### Cohesive energies across a set of crystals with the zinc-blende structure

For 6 crystals with the zinc-blende structure, we calculated the cohesive energies with r2SCAN in VASP, and the results are listed in the table. The crystal structures were relaxed beforehand with a different method, HSE06. The mean atomic mass follows from the formula of each crystal and was not calculated.

\begin{tabular}{lrr}
\hline
crystal & cohesive energy (eV/atom) & mean atomic mass (u) \\
\hline
MgS & 3.988 & 28.2 \\
GaP & 3.637 & 50.3 \\
MgSe & 3.598 & 51.6 \\
GaSb & 2.915 & 95.7 \\
CdS & 2.816 & 72.2 \\
CdSe & 2.563 & 95.7 \\
\hline
\end{tabular}

Here mean atomic mass and cohesive energy tend to go in opposite directions: where the mean atomic mass is higher, the cohesive energy is mostly lower. A counterexample is GaSb, which has a higher mean atomic mass than CdS (95.7 u against 72.2 u) and still a cohesive energy that is higher (2.915 eV/atom against 2.816 eV/atom). If we sort the table by cohesive energy, MgS comes out on top with 3.988 eV/atom and CdSe at the bottom with 2.563 eV/atom.